Results for arsenic vacancies: outward shift of the neighbours and maximum shift of a host atom

Listed below are the outward shift of the neighbours and maximum shift of a host atom of 8 arsenic vacancies, as calculated with PET-OMat-S+D3(BJ) in UPET 0.3.1.

| crystal | crystal structure | defect | mean outward shift of neighbours (Å) | max. shift of a host atom (Å) |
|---|---|---|---|---|
| In5Sb3As2 | R3m | As vacancy (site 1 of 2), cell of 29 atoms | -0.235 | 0.98 |
| AlGa2As3 | P3m1 | As vacancy (next to 4 Ga), cell of 23 atoms | -0.207 | 0.62 |
| Al5Ga3Sb4As4 | P3m1 | As vacancy (site 3 of 4), cell of 47 atoms | -0.236 | 0.55 |
| Al2In4SbAs5 | Cm | As vacancy (site 4 of 5), cell of 35 atoms | -0.232 | 0.44 |
| GaAs | wurtzite | As vacancy, cell of 35 atoms | -0.230 | 0.39 |
| Al4AsP3 | Cm | As vacancy, cell of 31 atoms | -0.198 | 0.36 |
| B6As | R-3m | As vacancy, cell of 27 atoms | 0.034 | 0.34 |
| AlAs | wurtzite | As vacancy, cell of 47 atoms | -0.261 | 0.30 |

- The largest maximum shift of a host atom in the table belongs to the As vacancy in In5Sb3As2, with 0.98 Å, and the smallest to the As vacancy in AlAs, with 0.30 Å.
- If you sort the crystals by outward shift of the neighbours, the maximum shift of a host atom does not rise or fall in any clear pattern.
- Although the As vacancy in In5Sb3As2 and the As vacancy in Al5Ga3Sb4As4 are close in outward shift of the neighbours, at -0.235 Å and -0.236 Å, their maximum shift of a host atom is quite different (0.98 Å and 0.55 Å).
- If you take only the 3 crystals that contain antimony, the mean maximum shift of a host atom is 0.66 Å, compared with 0.40 Å for the rest.